# Calculated electronic permittivity, density and static permittivity of crystals that contain nitrogen

We calculate the electronic permittivity, density and static permittivity of 10 crystals that contain nitrogen with PBEsol in VASP 6.6.1, and the following table reports the results. We derive the mean atomic mass from the formula alone, not from the calculations.

```json
[
  {"crystal": "TiMoN2O2", "structure": "C2/m", "electronic relative permittivity": 10.0, "density (g/cm³)": 4.55, "mean atomic mass (u)": 34.0, "static relative permittivity": 65.5},
  {"crystal": "YInN2", "structure": "R-3m", "electronic relative permittivity": 8.8, "density (g/cm³)": 7.19, "mean atomic mass (u)": 57.9, "static relative permittivity": 36.3},
  {"crystal": "Al2GaN3", "structure": "Immm", "electronic relative permittivity": 5.9, "density (g/cm³)": 5.29, "mean atomic mass (u)": 27.6, "static relative permittivity": 25.3},
  {"crystal": "HfSiGeN4", "structure": "Cc", "electronic relative permittivity": 6.7, "density (g/cm³)": 6.98, "mean atomic mass (u)": 47.9, "static relative permittivity": 14.9},
  {"crystal": "Si2GeN4", "structure": "R3m", "electronic relative permittivity": 5.8, "density (g/cm³)": 4.97, "mean atomic mass (u)": 26.4, "static relative permittivity": 13.3},
  {"crystal": "Li3N", "structure": "P6_3/mmc", "electronic relative permittivity": 5.5, "density (g/cm³)": 1.72, "mean atomic mass (u)": 8.7, "static relative permittivity": 13.1},
  {"crystal": "ScGa2N3", "structure": "P3m1", "electronic relative permittivity": 6.5, "density (g/cm³)": 5.09, "mean atomic mass (u)": 37.7, "static relative permittivity": 11.8},
  {"crystal": "YAl2Ga3N6", "structure": "P-4m2", "electronic relative permittivity": 6.0, "density (g/cm³)": 5.03, "mean atomic mass (u)": 36.3, "static relative permittivity": 11.3},
  {"crystal": "Ba2H3NO6", "structure": "P-62m", "electronic relative permittivity": 3.0, "density (g/cm³)": 4.17, "mean atomic mass (u)": 32.3, "static relative permittivity": 9.9},
  {"crystal": "AgCSN", "structure": "R3m", "electronic relative permittivity": 3.8, "density (g/cm³)": 3.19, "mean atomic mass (u)": 41.5, "static relative permittivity": 5.7}
]
```

Crystals with a higher electronic permittivity mostly have a higher density as well. TiMoN2O2 and Al2GaN3 depart from the trend. With an electronic permittivity of 10.0, TiMoN2O2 exceeds Al2GaN3 (5.9), yet the density of TiMoN2O2, 4.55 g/cm³, is lower than that of Al2GaN3, 5.29 g/cm³. A comparison of Li3N with Ba2H3NO6 gives one more exception. The electronic permittivity is higher for Li3N (5.5) than for Ba2H3NO6 (3.0), but the density is lower for Li3N (1.72 g/cm³) than for Ba2H3NO6 (4.17 g/cm³).